Crystals of space group P2/m that contain sulfur: lattice parameter b and volume per atom

The rows hold 15 crystals of space group P2/m that contain sulfur. Their lattice parameter b and volume per atom are calculated values, obtained with PBEsol in Quantum ESPRESSO. The mean atomic mass is not a calculated result. It follows from the formula.

| crystal | b (Å) | mean atomic mass (u) | volume per atom (Å³) |
|---|---|---|---|
| Li2TiNiS4 | 3.359 | 31.09 | 15.188 |
| Li2HfNiS4 | 3.435 | 47.41 | 16.378 |
| Li2ZrNiS4 | 3.443 | 36.50 | 16.483 |
| NiCuSe2S2 | 3.637 | 57.38 | 16.658 |
| NbVS4 | 3.229 | 45.35 | 17.225 |
| HfTi2VS8 | 3.366 | 48.47 | 18.319 |
| LiScNbS4 | 3.470 | 39.01 | 18.394 |
| ZrTi2VS8 | 3.368 | 41.20 | 18.409 |
| TaNb3S8 | 3.291 | 59.68 | 18.929 |
| TaVS5 | 4.641 | 56.03 | 19.621 |
| PtSnS4 | 3.733 | 73.67 | 19.890 |
| Cd3SeS2 | 3.873 | 80.05 | 20.646 |
| Nb2S5 | 4.726 | 49.44 | 23.795 |
| TaNbS5 | 3.902 | 62.02 | 25.589 |
| Pb6TeSe2S3 | 4.289 | 135.41 | 27.884 |

Mean atomic mass and volume per atom go together, as a rule. A higher mean atomic mass mostly comes with a larger volume per atom. Exceptions exist. Take NiCuSe2S2: its mean atomic mass, 57.38 u, is higher than that of ZrTi2VS8, 41.20 u. Yet its volume per atom, 16.658 Å³, is smaller than that of ZrTi2VS8, 18.409 Å³.

The largest volume per atom belongs to Pb6TeSe2S3 (27.884 Å³), and the smallest volume per atom to Li2TiNiS4 (15.188 Å³). Down one group of the periodic table: Li2TiNiS4 15.188 Å³, Li2ZrNiS4 16.483 Å³, Li2HfNiS4 16.378 Å³. The volume per atom does not change in one direction throughout. Split the table. The 4 crystals that contain nickel average 16.177 Å³ in volume per atom, the remaining ones 20.791 Å³.